For 13 films with (11-20) faces, this entry gives electron affinity, band gap and ionisation energy as obtained from PBE0@PBE calculations in GPAW. Structural relaxation preceded these calculations and was done with r2SCAN.

| crystal | crystal structure | film | electron affinity (eV) | band gap (eV) | ionisation energy (eV) |
|---|---|---|---|---|---|
| RbBrO3(11-20) | R3m | 9.2 Å | 1.54 | 6.581 | 8.1 |
| Al2O3(11-20) | R3m | 10.6 Å | 2.46 | 5.932 | 8.4 |
| MgTe(11-20) | wurtzite | 6.8 Å | 2.52 | 4.157 | 6.7 |
| ZnCdTe2(11-20) | P3m1 | 4.4 Å | 2.60 | 3.899 | 6.5 |
| Zn2CdSe3(11-20) | P3m1 | 6.1 Å | 3.35 | 3.378 | 6.7 |
| Cd2TeSe(11-20) | P3m1 | 6.7 Å | 3.39 | 3.084 | 6.5 |
| CdTe(11-20) | wurtzite | 11.5 Å | 3.37 | 2.806 | 6.2 |
| Cs2O(11-20) | R-3m | 12.4 Å | 0.87 | 2.749 | 3.6 |
| In2AsP(11-20) | P3m1 | 8.4 Å | 3.46 | 2.474 | 5.9 |
| Al2SbP(11-20) | R3m | 8.3 Å | 3.60 | 2.205 | 5.8 |
| NaSnP(11-20) | P6_3mc | 3.9 Å | 2.46 | 2.070 | 4.5 |
| GaInP2(11-20) | R3m | 6.0 Å | 4.20 | 1.861 | 6.1 |
| K4HgP2(11-20) | R-3m | 5.6 Å | 1.17 | 1.778 | 2.9 |

The band gap ranges from 1.778 eV for K4HgP2(11-20) to 6.581 eV for RbBrO3(11-20). Crystals with a higher ionisation energy tend to have a larger band gap as well. Compared with Cs2O(11-20), GaInP2(11-20) has a higher ionisation energy, 6.1 eV against 3.6 eV. Even so, its band gap of 1.861 eV is smaller than that of Cs2O(11-20), 2.749 eV. Split by whether they contain oxygen, the crystals give mean band gaps of 5.087 eV for the 3 that do and 2.771 eV for the others.